# Results for crystals that contain indium: effective electron mass, mean nearest-neighbour distance and effective hole mass

This table collects our r2SCAN+D4 results for the effective electron mass, mean nearest-neighbour distance and effective hole mass of 14 crystals that contain indium. We run all calculations in the unnamed plane-wave code.

```json
[
  {"crystal": "AlGa4InN6", "structure": "R3", "electron mass (mₑ)": 0.19, "mean nearest-neighbour distance (Å)": 1.93, "hole mass (mₑ)": 0.48},
  {"crystal": "AlIn3O6", "structure": "Cm", "electron mass (mₑ)": 0.23, "mean nearest-neighbour distance (Å)": 1.99, "hole mass (mₑ)": 1.49},
  {"crystal": "MgIn2O4", "structure": "spinel", "electron mass (mₑ)": 0.28, "mean nearest-neighbour distance (Å)": 2.07, "hole mass (mₑ)": 1.42},
  {"crystal": "Be2InCuS4", "structure": "I-42m", "electron mass (mₑ)": 0.30, "mean nearest-neighbour distance (Å)": 2.20, "hole mass (mₑ)": 0.60},
  {"crystal": "GaInS2", "structure": "P6_3mc", "electron mass (mₑ)": 0.20, "mean nearest-neighbour distance (Å)": 2.43, "hole mass (mₑ)": 0.42},
  {"crystal": "GaIn2As2P", "structure": "Cm", "electron mass (mₑ)": 0.05, "mean nearest-neighbour distance (Å)": 2.46, "hole mass (mₑ)": 0.11},
  {"crystal": "AlGa4InAs6", "structure": "R3", "electron mass (mₑ)": 0.07, "mean nearest-neighbour distance (Å)": 2.46, "hole mass (mₑ)": 0.16},
  {"crystal": "Al2In3P5", "structure": "I-4m2", "electron mass (mₑ)": 0.25, "mean nearest-neighbour distance (Å)": 2.46, "hole mass (mₑ)": 0.28},
  {"crystal": "Al2In4SbAs3P2", "structure": "P1", "electron mass (mₑ)": 0.11, "mean nearest-neighbour distance (Å)": 2.49, "hole mass (mₑ)": 0.19},
  {"crystal": "GaInSeS", "structure": "P-6m2", "electron mass (mₑ)": 0.18, "mean nearest-neighbour distance (Å)": 2.49, "hole mass (mₑ)": 0.48},
  {"crystal": "InS", "structure": "C2/m", "electron mass (mₑ)": 0.35, "mean nearest-neighbour distance (Å)": 2.55, "hole mass (mₑ)": 0.42},
  {"crystal": "In2AsP", "structure": "I-42d", "electron mass (mₑ)": 0.04, "mean nearest-neighbour distance (Å)": 2.57, "hole mass (mₑ)": 0.11},
  {"crystal": "In6TeSe2S3", "structure": "Cm", "electron mass (mₑ)": 0.15, "mean nearest-neighbour distance (Å)": 2.60, "hole mass (mₑ)": 0.30},
  {"crystal": "In6Te2SeS3", "structure": "Cm", "electron mass (mₑ)": 0.15, "mean nearest-neighbour distance (Å)": 2.63, "hole mass (mₑ)": 0.30}
]
```

We split the table into the 4 crystals that contain arsenic and the others. The mean effective hole mass is 0.14 mₑ for the first group and 0.62 mₑ for the second. We see effective electron mass and effective hole mass move together in most rows: a crystal with a larger effective electron mass usually has a larger effective hole mass. Al2In3P5 and GaInSeS go against this tendency. The effective electron mass of Al2In3P5 is larger (0.25 mₑ against 0.18 mₑ), yet its effective hole mass is smaller (0.28 mₑ against 0.48 mₑ). The tendency fails for InS and AlIn3O6 too. Here InS reaches the larger effective electron mass (0.35 mₑ against 0.23 mₑ), and yet the effective hole mass of InS is smaller than that of AlIn3O6, at 0.42 mₑ compared with 1.49 mₑ.

Calculations like these cannot tell whether every listed crystal can be made, and some exist only on paper.